Calculated electron affinity, minimum direct gap and ionisation energy for films that contain gallium

This table collects calculated electron affinity, minimum direct gap and ionisation energy for 8 films that contain gallium, obtained with PBEsol in VASP. All structures used here had first been relaxed with r2SCAN.

| crystal | crystal structure | film | electron affinity (eV) | minimum direct gap (eV) | ionisation energy (eV) |
|---|---|---|---|---|---|
| Al2GaInN4(100) | I-4 | 11.3 Å | 4.460 | 0.662 | 4.9 |
| SrGaSiH(11-20) | P3m1 | 8.4 Å | 3.412 | 0.695 | 3.9 |
| Al2GaAs3(010) | Imm2 | 6.1 Å | 4.882 | 0.697 | 5.2 |
| Ga2SbAs(11-20) | P3m1 | 10.6 Å | 4.063 | 0.782 | 4.8 |
| AlGa2In2Sb5(11-20) | R3m | 9.0 Å | 3.958 | 0.916 | 4.7 |
| InGaZnO4(11-20) | R3m | 8.2 Å | 4.665 | 1.517 | 6.0 |
| GaSb(10-10) | wurtzite | 3.8 Å | 3.802 | 1.535 | 5.0 |
| AgGaS2(110) | I-42d | 8.2 Å | 4.261 | 1.816 | 6.0 |

As a tendency, the electron affinity increases with the ionisation energy, so crystals with a higher ionisation energy mostly show a larger electron affinity. An exception is GaSb(10-10), whose ionisation energy of 5.0 eV is higher than that of Ga2SbAs(11-20) (4.8 eV), while its electron affinity, 3.802 eV, is smaller than that of Ga2SbAs(11-20), 4.063 eV.